**Defect formation energy, outward shift of the neighbours and maximum shift of a host atom of point defects in crystals that contain antimony**

Here we turn to 10 point defects in crystals that contain antimony. Their defect formation energy, outward shift of the neighbours and maximum shift of a host atom, as calculated with PBEsol in VASP 6.6.1, are listed in the table that follows.

| crystal | crystal structure | defect | defect formation energy (eV) | mean outward shift of neighbours (Å) | max. shift of a host atom (Å) |
|---|---|---|---|---|---|
| GaInSbP | Pmm2 | P-on-Sb antisite, cell of 32 atoms | -0.451 | -0.20 | 0.2 |
| BiSbSe3 | – | Se vacancy (next to 3 Bi and 3 Sb), sheet, cell of 34 atoms | 1.820 | -0.11 | 0.1 |
| In3SbAsP | Pm | P-on-As antisite (site 2 of 2), cell of 24 atoms | 0.083 | -0.06 | 0.1 |
| BiSbTe2Se | – | Te-on-Se antisite (next to 3 Sb), sheet, cell of 20 atoms | 0.176 | 0.03 | 0.0 |
| Nb3Sb | Pm-3n | Sb-on-Nb antisite, cell of 32 atoms | 1.639 | 0.04 | 0.1 |
| Au5Sb | R32 | Sb-on-Au antisite (next to 9 Au and 3 Sb), cell of 24 atoms | 0.513 | 0.06 | 0.3 |
| AlInSbP | P3m1 | Al-on-P antisite, cell of 36 atoms | 2.579 | 0.09 | 0.2 |
| Ga2InSbAs2 | P3m1 | In-on-As antisite (next to 1 Ga and 3 In), cell of 24 atoms | 1.858 | 0.11 | 0.3 |
| Ga3SbP2 | I-4m2 | Sb-on-P antisite, cell of 30 atoms | 0.621 | 0.21 | 0.3 |
| In2AuSb2 | P-1 | Sb-on-Au antisite, cell of 30 atoms | 1.125 | 0.22 | 0.4 |

Of the crystals in the table, the Sb-on-Au antisite in In2AuSb2 has the largest outward shift of the neighbours, 0.22 Å, and the P-on-Sb antisite in GaInSbP the smallest, -0.20 Å. We can see a general tendency here: where the outward shift of the neighbours is larger, the maximum shift of a host atom is mostly larger as well. Looking closely, the Te-on-Se antisite in BiSbTe2Se and the P-on-Sb antisite in GaInSbP do not fit the pattern. The outward shift of the neighbours is 0.03 Å for the Te-on-Se antisite in BiSbTe2Se and -0.20 Å for the P-on-Sb antisite in GaInSbP, while the maximum shift of a host atom is 0.0 Å for the Te-on-Se antisite in BiSbTe2Se and 0.2 Å for the P-on-Sb antisite in GaInSbP, so the maximum shift of a host atom of the Te-on-Se antisite in BiSbTe2Se is smaller.

The energies listed are those of neutral defects, where atoms are exchanged with the pure elements.